**Calculated minimum direct gap, electron affinity and ionisation energy for films that contain silicon**

The table lists minimum direct gap, electron affinity and ionisation energy for 8 films that contain silicon, all calculated with HSE06 in VASP. Structures were relaxed beforehand with r2SCAN.

```
crystal        crystal structure             film  minimum direct gap (eV)  electron affinity (eV)  ionisation energy (eV)
CuSi2N3(110)              Cmc2_1           14.2 Å                      3.5                     2.0                     5.5
Si2GeN4(010)              P2_1/m            4.4 Å                      1.9                     4.8                     6.6
Si5Sn(010)                  Imm2  5.9 Å, H-capped                      1.8                     2.9                     4.7
Cu2SiSe3(010)                 Cc           17.4 Å                      1.6                     4.6                     5.7
TiSiC2(11-20)               P3m1            4.9 Å                      1.3                     3.4                     4.6
BSi2As(110)                I-42d            3.6 Å                      1.1                     4.4                     5.1
Ba2Si(111)          antifluorite            9.3 Å                      0.9                     1.7                     2.2
Mg2Si(311)          antifluorite           17.2 Å                      0.4                     3.6                     4.0
```

Set side by side, electron affinity and ionisation energy mostly move in the same direction, a larger electron affinity going with a higher ionisation energy. Compared with CuSi2N3(110), Mg2Si(311) has a larger electron affinity, 3.6 eV against 2.0 eV, and nevertheless a lower ionisation energy, 4.0 eV against 5.5 eV. At the top of the range sits Si2GeN4(010), with an electron affinity of 4.8 eV. Ba2Si(111) is at the bottom with 1.7 eV.